Computed volume per atom and density across crystals that contain sulfur

Below you'll find volume per atom and density of 9 crystals that contain sulfur, as calculated with PBE in VASP. The column for mean atomic mass doesn't depend on the calculations at all, only on the formula.

| crystal | structure | volume per atom (Å³) | density (g/cm³) | mean atomic mass (u) |
|---|---|---|---|---|
| LiS3 | ReO3 type | 21.4 | 2.00 | 25.8 |
| Mg3Cd2S5 | I4/mmm | 19.1 | 3.97 | 45.8 |
| Rb2Si2S | P4/mmm | 43.5 | 1.98 | 51.8 |
| BeCd2S3 | P6/mmm | 23.9 | 3.83 | 55.0 |
| ScGa5S | Immm | 27.9 | 3.61 | 60.8 |
| Ge4S | Pmma | 24.7 | 4.33 | 64.5 |
| Y2S | P6/mmm | 24.2 | 4.79 | 70.0 |
| AgS | rock salt | 18.5 | 6.28 | 70.0 |
| Cu2BiS2 | I4/mmm | 18.1 | 7.32 | 80.0 |

By and large, the volume per atom is smaller for crystals whose density is higher. Not every crystal follows the trend. For Ge4S the density is 4.33 g/cm³, higher than the 2.00 g/cm³ of LiS3, and still its volume per atom (24.7 Å³) is larger than that of LiS3 (21.4 Å³). With a mean atomic mass of 64.5 u against 25.8 u, the atoms of Ge4S are heavier than those of LiS3. That alone explains why Ge4S ends up denser even though each atom takes up more room. Similar density doesn't guarantee similar volume per atom. For LiS3 and Rb2Si2S, the density is 2.00 g/cm³ and 1.98 g/cm³, while the volume per atom is 21.4 Å³ and 43.5 Å³.